Using GPAW and the PBE method, we computed the net spin moment per atom, mean nearest-neighbour distance and density for 13 crystals that contain cadmium, and the table gathers them in one place.

```
crystal     structure  net moment per atom (μB)  mean nearest-neighbour distance (Å)  density (g/cm³)
Cd3CoAgAu3       P4mm                       0.2                                2.877           12.538
Cd3CoNi3Ag       P4mm                       0.3                                2.602            9.183
CdFeCo2        P4/mmm                       1.3                                2.522            8.903
MnCd        CsCl type                       1.9                                2.845            7.841
Mn2ZnCd        P4/mmm                       1.6                                2.697            7.752
CdCuGe2O6          R3                       0.1                                1.957            6.288
MgCdCo4O6        P3m1                       1.0                                1.989            5.117
MnCdSe2           R3m                       1.2                                2.578            4.898
CdNiS2           P3m1                       0.3                                2.322            4.692
Mn5CdS6          C2/m                       1.9                                2.536            4.557
MnCd2NiS4        P3m1                       0.8                                2.388            4.323
MnAl9CdMo       P-6m2                       0.1                                2.637            4.231
MnCdS2           P3m1                       1.2                                2.475            3.990
```

In this table, the net spin moment per atom and the mean nearest-neighbour distance show no clear relation to each other. On average, the net spin moment per atom is 1.2 μB for the 7 crystals that contain manganese and 0.5 μB for the remaining ones.